Below are LDA values of formation energy and mean nearest-neighbour distance for 18 crystals that contain tungsten, all calculated with VASP. These results do not establish that every crystal listed can be made. Some exist only as computed structures.

<table>
<tr><th>crystal</th><th>structure</th><th>formation energy (eV/atom)</th><th>mean nearest-neighbour distance (Å)</th></tr>
<tr><td>WTeSe</td><td>P6_3mc</td><td>-0.3200</td><td>2.582</td></tr>
<tr><td>VWN</td><td>Cm</td><td>-0.8420</td><td>1.990</td></tr>
<tr><td>RuW</td><td>WC type</td><td>0.0933</td><td>2.708</td></tr>
<tr><td>TaWSe2S2</td><td>P-6m2</td><td>-0.8750</td><td>2.483</td></tr>
<tr><td>TaNbW2S8</td><td>Pmm2</td><td>-1.1047</td><td>2.404</td></tr>
<tr><td>ZrWSeS3</td><td>P3m1</td><td>-1.0971</td><td>2.488</td></tr>
<tr><td>TaAl6W</td><td>P4/mmm</td><td>-0.2331</td><td>2.683</td></tr>
<tr><td>TaCuRh3W</td><td>R3m</td><td>0.0119</td><td>2.530</td></tr>
<tr><td>W3Mo2</td><td>C2/m</td><td>-0.0074</td><td>2.709</td></tr>
<tr><td>Ta3Nb4W</td><td>Pmmm</td><td>-0.0118</td><td>2.784</td></tr>
<tr><td>Hf4W3</td><td>Imm2</td><td>0.2787</td><td>2.668</td></tr>
<tr><td>AgW3S3</td><td>P6_3/m</td><td>-0.3320</td><td>2.512</td></tr>
<tr><td>CuW</td><td>P4/mmm</td><td>0.3482</td><td>2.594</td></tr>
<tr><td>WMoSe6</td><td>P4/mmm</td><td>0.2248</td><td>2.429</td></tr>
<tr><td>WMoO5</td><td>Amm2</td><td>-2.3898</td><td>1.889</td></tr>
<tr><td>Ni2W</td><td>Cmcm</td><td>-0.1294</td><td>2.492</td></tr>
<tr><td>RbKW2O6</td><td>Fm-3m</td><td>-2.5282</td><td>2.121</td></tr>
<tr><td>Hf2NbWO8</td><td>Pm</td><td>-3.1904</td><td>2.008</td></tr>
</table>

- The formation energy is highest for CuW, at 0.3482 eV/atom, and lowest for Hf2NbWO8, at -3.1904 eV/atom.
- The formation energy is usually higher where the mean nearest-neighbour distance is larger.
- The trend does not hold for WTeSe and WMoSe6, among others: WTeSe has the larger mean nearest-neighbour distance of the two (2.582 Å against 2.429 Å) but a lower formation energy (-0.3200 eV/atom against 0.2248 eV/atom).
- The mean nearest-neighbour distance of VWN (1.990 Å) is close to that of Hf2NbWO8 (2.008 Å), yet their formation energy values differ clearly (-0.8420 eV/atom and -3.1904 eV/atom).